This table lists the minimum direct gaps of 10 crystals that contain tungsten, which I calculated with PBEsol in GPAW 26.7.0. The structures used here had already been relaxed with PBE+D3(BJ). The column with the mean atomic mass comes from the formulas, not from the calculations.

```
crystal            mean atomic mass (u)  minimum direct gap (eV)
WS2 (P6_3/mmc)                       83                    1.815
WMoSeS3 (P3m1)                       76                    1.629
W2SeS3 (Cm)                          90                    1.487
WMo2Se3S3 (Cm)                       79                    1.347
Cu2WSe2S2 (Fmm2)                     76                    1.307
WMoSe4 (P-6m2)                       99                    1.300
W3MoSe4S4 (Cm)                       91                    1.263
W4Se7S (P3m1)                       110                    1.105
W3MoTe2Se6 (Pmm2)                   115                    0.812
W3MoSe4S4 (P-6m2)                    91                    0.688
```

As a rule, the minimum direct gap is smaller where the mean atomic mass is higher, though not in every case. This does not hold for WS2 and Cu2WSe2S2: WS2 has the higher mean atomic mass of the two, 83 u against 76 u, and still the larger minimum direct gap, 1.815 eV against 1.307 eV. The mean atomic mass hardly differs between W2SeS3 and W3MoSe4S4 (P-6m2), at 90 u and 91 u, yet the minimum direct gap is 1.487 eV for W2SeS3 and 0.688 eV for W3MoSe4S4 (P-6m2).